This entry lists 9 crystals of the Cu3Au type together with their mean nearest-neighbour distance, elastic constant C12 and transverse speed of sound, which I obtained from r2SCAN calculations in VASP 6.6.1.

```
crystal,mean nearest-neighbour distance (Å),C12 (GPa),transverse speed of sound (km/s)
YTl3,3.348,45,1.268
ThPb3,3.463,57,1.251
ThSn3,3.355,61,1.813
NiHg3,2.987,80,0.752
Cu3Au,2.644,140,2.109
Cu3Pd,2.601,147,2.291
InPd3,2.832,147,1.963
Ni3Pt,2.563,178,2.644
Ru3Sb,2.774,220,2.449
```

Where the transverse speed of sound is higher, the elastic constant C12 tends to be higher too, with some exceptions. YTl3 does not fit this: its transverse speed of sound is higher than that of NiHg3 (1.268 km/s against 0.752 km/s), yet its elastic constant C12 is lower (45 GPa against 80 GPa).